The table below lists the mean nearest-neighbour distance, lattice parameter c, lattice parameter b and density of 9 crystals of space group P2_1/m that contain silicon, calculated with PBEsol in SIESTA 5.4.2.

| crystal | mean nearest-neighbour distance (Å) | c (Å) | b (Å) | density (g/cm³) |
|---|---|---|---|---|
| TiCo2MoSi2 | 2.35 | 6.85 | 3.624 | 7.1 |
| HfTiCo2Si2 | 2.40 | 6.93 | 3.745 | 8.3 |
| TiTaCo2Si2 | 2.38 | 6.90 | 3.647 | 8.7 |
| TiVCo2Si2 | 2.34 | 6.79 | 3.616 | 6.2 |
| ZrSi2N4 | 1.79 | 7.95 | 3.060 | 3.9 |
| Ni2SiGe | 2.30 | 5.67 | 3.407 | 7.2 |
| ZrTiSiGe | 2.57 | 7.32 | 3.713 | 6.0 |
| TiTaSi2 | 2.48 | 6.43 | 3.687 | 8.0 |
| TiNbCo2Si2 | 2.38 | 6.90 | 3.653 | 6.8 |

As a rule, the larger the lattice parameter b, the larger the mean nearest-neighbour distance, though not without exceptions. One pair that goes against it is HfTiCo2Si2 (lattice parameter b 3.745 Å, mean nearest-neighbour distance 2.40 Å) and ZrTiSiGe (lattice parameter b 3.713 Å, mean nearest-neighbour distance 2.57 Å). HfTiCo2Si2 has the larger lattice parameter b, yet its mean nearest-neighbour distance is smaller. Start with the extremes: the lattice parameter b is largest for HfTiCo2Si2, at 3.745 Å, and smallest for ZrSi2N4, at 3.060 Å. Here a step down the group does not always shift the lattice parameter b the same way: TiVCo2Si2 3.616 Å, TiNbCo2Si2 3.653 Å, TiTaCo2Si2 3.647 Å. Averaged over the 5 crystals that contain cobalt, the lattice parameter b is 3.657 Å. The remaining crystals average 3.467 Å.